## Results for crystals of the NiAs type that contain sulfur: density, lattice parameter a and density of states near the Fermi level

Using GPAW with PBEsol, we obtained the density, lattice parameter a and density of states near the Fermi level of 7 crystals of the NiAs type that contain sulfur, listed in the table below.

```
crystal  density (g/cm³)  a (Å)  DOS within 0.2 eV of the Fermi level (states/eV per atom)
MoS                 7.59  3.025                                                      0.931
ScS                 3.68  3.554                                                      0.586
YS                  4.83  3.737                                                      0.556
LuS                 8.97  3.621                                                      0.588
FeS                 6.16  3.295                                                      0.994
PtS                11.62  3.689                                                      0.548
VS                  5.34  3.131                                                      0.739
```

No crystal in the table exceeds the lattice parameter a of YS, and none falls below that of MoS. As the lattice parameter a grows, the density of states near the Fermi level tends to fall, though not in every case. An exception appears between YS (lattice parameter a 3.737 Å, density of states near the Fermi level 0.556 states/eV per atom) and PtS (lattice parameter a 3.689 Å, density of states near the Fermi level 0.548 states/eV per atom). The lattice parameter a is larger for YS, but its density of states near the Fermi level is higher.